Elastic constant C33, elastic constant C11 and density of crystals of three elements

The table we put together listed the elastic constant C33, elastic constant C11 and density of 14 crystals of three elements, all calculated with EAM in LAMMPS 22 Jul 2025.

```
crystal             C33 (GPa)  C11 (GPa)  density (g/cm³)
Fe6AgPt (P4/mmm)        123.2     161.75           10.372
Ti2CoCu (P4/mmm)        124.0     131.22            6.271
Fe12PdPt3 (I4/mmm)      162.7     240.34           11.677
Al2CoCu2 (R3m)          165.2     124.92            5.859
Al2Cu5Pt (R-3m)         194.9     173.88            9.123
Al5CoNi4 (P4/m)         207.6     279.04            6.227
CoCu5Ag2 (P3m1)         212.8     154.15            9.166
Fe2NiPt (I4/mmm)        213.8     186.99           12.878
CoNi6Pd (P4/mmm)        216.4     226.75            9.352
TiFe2Mo (P4/mmm)        222.3     240.73            7.698
Fe2CoNi2 (R-3m)         298.3     271.11            8.560
CoNi2Cu (R-3m)          302.1     287.29            8.909
NiPdPt (P3m1)           310.1     320.53           14.694
Co2NiW3 (P-3m1)         376.6     317.92           14.210
```

NiPdPt stood out with the highest elastic constant C11 of the set, 320.53 GPa, and Al2CoCu2 with the lowest elastic constant C11, 124.92 GPa. We saw elastic constant C11 follow elastic constant C33 in the main, so that a higher elastic constant C33 usually went with a higher elastic constant C11.

CoCu5Ag2 and Fe12PdPt3 were among the cases that broke the trend. With 212.8 GPa, CoCu5Ag2 had an elastic constant C33 that was higher than the 162.7 GPa of Fe12PdPt3, and still its elastic constant C11 of 154.15 GPa was lower than the 240.34 GPa of Fe12PdPt3. Averaged over the 7 crystals that contain nickel, the elastic constant C11 came to 269.95 GPa, and over the rest to 175.28 GPa. The elastic constant C33 alone did not settle the elastic constant C11. Fe12PdPt3 at 162.7 GPa and Al2CoCu2 at 165.2 GPa were close in elastic constant C33, yet their elastic constants C11 were 240.34 GPa and 124.92 GPa.